**Crystals of space group I-4: band gap, density and volume per atom**

The table lists band gap, density and volume per atom for 17 crystals of space group I-4. All values were calculated at the HSE06 level with VASP 6.6.1.

| crystal | band gap (eV) | density (g/cm³) | volume per atom (Å³) |
|---|---|---|---|
| Zn2InPN4 | 2.791 | 5.97 | 11.56 |
| GeSnO4 | 4.712 | 3.61 | 19.60 |
| CdCu2GeS4 | 1.822 | 4.53 | 20.19 |
| CuAgHgSiS4 | 1.571 | 5.24 | 20.93 |
| ZnAg2SiS4 | 2.822 | 4.32 | 21.03 |
| Mg2AlAgS4 | 3.478 | 2.94 | 21.99 |
| Na2AlGaS4 | 4.324 | 2.46 | 22.84 |
| ZnCuAgSnSe4 | 0.903 | 5.57 | 25.00 |
| AlCd2CuSe4 | 1.649 | 5.20 | 25.22 |
| NaAl2AgSe4 | 2.830 | 4.06 | 25.62 |
| Al4InSb4P | 1.782 | 4.37 | 28.17 |
| CdCuAgSiTe4 | 1.156 | 5.70 | 29.93 |
| MgAg2SiTe4 | 1.803 | 5.16 | 31.35 |
| GaAgHg2Te4 | 0.459 | 6.85 | 32.99 |
| MgAg2SnTe4 | 1.143 | 5.35 | 33.72 |
| MgGaInTe4 | 2.115 | 5.02 | 34.01 |
| GaInHgTe4 | 1.379 | 6.23 | 34.11 |

The data show a general tendency for band gap to fall as density rises. One exception: density is 5.97 g/cm³ for Zn2InPN4 and 5.20 g/cm³ for AlCd2CuSe4, while band gap is 2.791 eV for Zn2InPN4 and 1.649 eV for AlCd2CuSe4, so the band gap of Zn2InPN4 is larger despite its higher density.

Band gap: maximum 4.712 eV for GeSnO4, minimum 0.459 eV for GaAgHg2Te4. The 6 crystals that contain tellurium have a mean band gap of 1.343 eV. For the others, the mean is 2.608 eV.